Calculated shear modulus and formation energy of crystals of space group Cm

Listed here are 9 crystals of space group Cm together with their shear modulus and formation energy, as calculated in MACE 0.3.16 at the MACE-MPA-0 level. Unlike the other columns, the mean atomic mass is fixed by the formula and was not calculated.

```
crystal        shear modulus (GPa)  formation energy (eV/atom)  mean atomic mass (u)
Cs4TeSe5                         6                       -0.86                   105
Zn3CdHg2Se6                     17                       -0.51                    99
Mg5HgTe3Se2S                    15                       -0.94                    75
AlIn5As2P4                      28                       -0.29                    73
MgSn5O6                         13                       -1.58                    59
ZrHfTi2Si8                     103                       -0.58                    49
ScAlGa3InN6                     68                       -0.70                    40
Mg2Zn2CdO5                      36                       -1.95                    37
Si4GeSn2PbO16                  111                       -2.04                    37
```

Of the crystals listed, Si4GeSn2PbO16 has the highest shear modulus (111 GPa) and Cs4TeSe5 the lowest (6 GPa). Crystals with a higher mean atomic mass generally have a lower shear modulus, though not without exception. Compare Zn3CdHg2Se6 and MgSn5O6: the mean atomic mass is higher for Zn3CdHg2Se6 (99 u as opposed to 59 u), yet the shear modulus of Zn3CdHg2Se6 is higher, at 17 GPa against 13 GPa. Not all of these crystals need be possible to make. Calculations like these do not decide that, and some exist only on paper.